### Debye temperature, mean nearest-neighbour distance and bulk modulus of crystals of space group P1

For 11 crystals of space group P1, Debye temperature, mean nearest-neighbour distance and bulk modulus were calculated with PET-MAD-S 1.6 using UPET. The results are tabulated below.

| crystal | elastic Debye temperature (K) | mean nearest-neighbour distance (Å) | bulk modulus (GPa) |
|---|---|---|---|
| K4Se3S3 | 191.3 | 2.601 | 17 |
| In2Se2S | 182.2 | 2.525 | 25 |
| SiGeSeS3 | 269.7 | 2.178 | 26 |
| Zn2CdHg3Te6 | 161.8 | 2.711 | 42 |
| Al2CuAgTe4 | 196.8 | 2.594 | 47 |
| Be2SiSnSb3As | 310.0 | 2.402 | 59 |
| Al7GaP4N4 | 671.5 | 2.029 | 129 |
| Al2Ga3InAs2N4 | 487.9 | 2.041 | 131 |
| Al3GaPN3 | 696.1 | 1.962 | 158 |
| Ta2Nb2As3P | 400.5 | 2.575 | 163 |
| Ta2NbW3C5 | 472.6 | 2.170 | 302 |

Crystals with a higher Debye temperature mostly have a smaller mean nearest-neighbour distance. An exception: the Debye temperature of Al2CuAgTe4 is higher than that of In2Se2S (196.8 K against 182.2 K), whereas its mean nearest-neighbour distance is larger (2.594 Å against 2.525 Å). Of the crystals listed, Zn2CdHg3Te6 has the largest mean nearest-neighbour distance (2.711 Å) and Al3GaPN3 the smallest mean nearest-neighbour distance (1.962 Å).